Band gap and volume per atom of crystals of space group Cmmm that contain bromine

For 10 crystals of space group Cmmm that contain bromine, we calculated the band gap and volume per atom with r2SCAN, using VASP 6.6.1. The results are collected in the table below.

```
crystal,band gap (eV),volume per atom (Å³)
Na2PbPBr,0.000,28.7
Rb2PbPBr,0.000,39.0
Cs2PbPBr,0.000,43.6
Ag2PbPBr,0.000,25.3
K2PbPBr,0.000,35.6
SnBrCl,1.871,34.1
CsAsBr4,1.902,40.7
PbBrCl,3.068,36.0
Sr2Br2O,3.797,26.7
SrBrCl,5.487,36.3
```

The data give no clear sign that the volume per atom depends on the band gap. The 5 crystals that contain phosphorus have a mean band gap of 0.000 eV, the others one of 3.225 eV.

Calculations of this kind do not show whether all of these crystals can be made, and some of them exist only on paper.